Calculated formation energy and density of states near the Fermi level for crystals of space group P4/mmm

This table gives the formation energy and density of states near the Fermi level of 15 crystals of space group P4/mmm. The values are results of calculations with LDA in GPAW 26.7.0. One column differs in kind. The mean atomic mass follows from the formula and is not a calculated result.

| crystal | formation energy (eV/atom) | DOS within 0.2 eV of the Fermi level (states/eV per atom) | mean atomic mass (u) |
|---|---|---|---|
| SrMgNb2O6 | -2.890 | 0.3 | 39 |
| ZrTiN2 | -2.096 | 0.4 | 42 |
| Al2CoNi | -0.676 | 0.5 | 43 |
| SrNb2SnO6 | -2.757 | 0.3 | 49 |
| SrVSeO2 | -2.087 | 0.4 | 50 |
| Ba2TiNbO6 | -3.397 | 0.2 | 51 |
| V3Mo | -0.064 | 1.4 | 62 |
| Al3Cu2Ir | -0.444 | 0.3 | 67 |
| HfGeN2 | -0.840 | 0.4 | 70 |
| HfTi2Fe | -0.205 | 1.1 | 83 |
| HfTaPb2O6 | -2.575 | 0.4 | 87 |
| HfTiGe2 | -0.579 | 0.3 | 93 |
| CsSn4As3 | -0.055 | 0.3 | 104 |
| VPt | -0.570 | 0.7 | 123 |
| WMo2 | -0.009 | 0.5 | 125 |

Crystals with a higher formation energy tend to have a higher mean atomic mass as well. The rule is not strict. Not every pair follows this. ZrTiN2 has a formation energy of -2.096 eV/atom, and Ba2TiNbO6 one of -3.397 eV/atom. The mean atomic mass of ZrTiN2 is lower, however, at 42 u compared with 51 u. Al2CoNi and HfTaPb2O6 also run against the tendency. With -0.676 eV/atom, the formation energy of Al2CoNi is higher than the -2.575 eV/atom of HfTaPb2O6. The mean atomic mass of Al2CoNi, at 43 u, is lower than that of HfTaPb2O6, at 87 u. Among these crystals, the formation energy of WMo2 is highest, namely -0.009 eV/atom. That of Ba2TiNbO6 is lowest, namely -3.397 eV/atom. The mean formation energy is -2.741 eV/atom among the 5 crystals that contain oxygen. It is -0.554 eV/atom among all other entries.